The table lists the mean nearest-neighbour distance, shear modulus and formation energy of 11 crystals that contain aluminium, as calculated with r2SCAN in the unnamed plane-wave code.

```
crystal,mean nearest-neighbour distance (Å),shear modulus (GPa),formation energy (eV/atom)
ScAl2InN4 (P4/mmm),2.1465,159,-1.00
HfTi3Al2C2 (P3m1),2.3245,119,-0.80
Al4Co2CuRu (I4/mmm),2.4557,112,-0.53
AlInO3 (R3c),1.9292,108,-2.52
ZnAlGaO4 (Imma),1.9323,98,-2.45
TiAlNi2 (Heusler),2.5318,74,-0.64
AlCuPt2 (P3m1),2.5609,73,-0.36
HfZn3Al2Ga (C2/m),2.7604,54,-0.17
AlGaInP3 (Imm2),2.4038,46,-0.53
Al2In2Sb3As (Amm2),2.6360,28,-0.29
K2AlInTe4 (I-42m),2.9161,13,-0.93
```

The shear modulus is highest for ScAl2InN4 and lowest for K2AlInTe4, with values of 159 GPa and 13 GPa respectively. Where the shear modulus is higher, the mean nearest-neighbour distance is usually smaller. An exception is seen for ScAl2InN4 and AlInO3: ScAl2InN4 has the higher shear modulus of the two (159 GPa against 108 GPa), yet its mean nearest-neighbour distance is larger (2.1465 Å against 1.9292 Å).

It is not shown by these calculations whether all of the crystals can be made. Some are known only on paper.